Calculated lattice parameter a, density of states near the Fermi level and density of crystals of space group I4mm that contain gold

Using r2SCAN in the unnamed plane-wave code, we obtain the lattice parameter a, density of states near the Fermi level and density of 6 crystals of space group I4mm that contain gold. The table below lists the results. The formula fixes the mean atomic mass, so this column does not depend on the calculations.

| crystal | a (Å) | mean atomic mass (u) | DOS within 0.2 eV of the Fermi level (states/eV per atom) | density (g/cm³) |
|---|---|---|---|---|
| LaAl3Au | 4.3671 | 83.37 | 0.24 | 6.640 |
| SrAuSi3 | 4.4083 | 73.77 | 0.23 | 6.318 |
| BaAl2AuGe | 4.4433 | 92.18 | 0.28 | 6.814 |
| BaAuSi2Ge | 4.5654 | 92.62 | 0.22 | 7.151 |
| SrAuGe3 | 4.5975 | 100.50 | 0.23 | 7.698 |
| BaIn2AuGe | 4.7048 | 127.31 | 0.31 | 8.141 |

The lattice parameter a is largest for BaIn2AuGe, at 4.7048 Å, and smallest for LaAl3Au, at 4.3671 Å. The mean atomic mass and the lattice parameter a largely go together: a higher mean atomic mass usually comes with a larger lattice parameter a. The tendency does not hold for LaAl3Au and SrAuSi3. With 83.37 u against 73.77 u, LaAl3Au has the higher mean atomic mass, yet its lattice parameter a is smaller: 4.3671 Å against 4.4083 Å. Splitting the table, we find a mean lattice parameter a of 4.5712 Å for the 3 crystals that contain barium and of 4.4576 Å for the rest.